# Survey of elastic constant C12, elastic constant C44 and elastic constant C33 across crystals that contain oxygen

The table below gives the elastic constant C12, elastic constant C44 and elastic constant C33 of 19 crystals that contain oxygen, calculated with MACE-MPA-0 in MACE.

| crystal | C12 (GPa) | C44 (GPa) | C33 (GPa) |
|---|---|---|---|
| ScTaCO (P-6m2) | 184.5 | 105 | 453 |
| RbHf2AlO6 (P4/mmm) | 71.0 | 54 | 335 |
| CdNiO2 (R-3m) | 113.8 | 79 | 305 |
| ReW2O9 (P-3m1) | 103.1 | 184 | 287 |
| TiAl2PbO6 (P4/mmm) | 144.8 | 79 | 264 |
| ScFeO3 (R32) | 145.2 | 67 | 239 |
| Zn3SiO5 (P4/nmm) | 101.7 | 55 | 234 |
| Sc2SnPbO6 (R-3) | 116.6 | 44 | 202 |
| LuGaO3 (R3c) | 149.4 | 64 | 189 |
| Mg3CdO4 (P3m1) | 76.5 | 32 | 160 |
| ZnCuO2 (P-4m2) | 67.3 | 41 | 153 |
| SnPb3O6 (R-3) | 83.4 | 45 | 143 |
| Zn2CuO3 (I-4m2) | 74.0 | 45 | 135 |
| Ag3AsO3 (R3c) | 33.4 | 15 | 122 |
| BaNbAsO6 (P312) | 95.0 | 31 | 113 |
| NaLaSO (P4/nmm) | 31.6 | 22 | 100 |
| CaZrSO2 (P4/mmm) | 70.1 | 22 | 63 |
| Na6S5O (P3) | 23.2 | 9 | 51 |
| CuSnO2 (P4/nmm) | 85.5 | 9 | 45 |

On balance, a higher elastic constant C33 goes with a higher elastic constant C44 in this set. RbHf2AlO6 and TiAl2PbO6 illustrate an exception: the elastic constant C33 of RbHf2AlO6 (335 GPa) is higher than that of TiAl2PbO6 (264 GPa), but the elastic constant C44 of RbHf2AlO6 (54 GPa) is lower than that of TiAl2PbO6 (79 GPa). Splitting the table, the 3 entries that contain sulfur average 18 GPa in elastic constant C44, compared with 59 GPa for the others.

Calculations of this sort leave open whether each of these crystals can be made. Some have so far existed only on paper.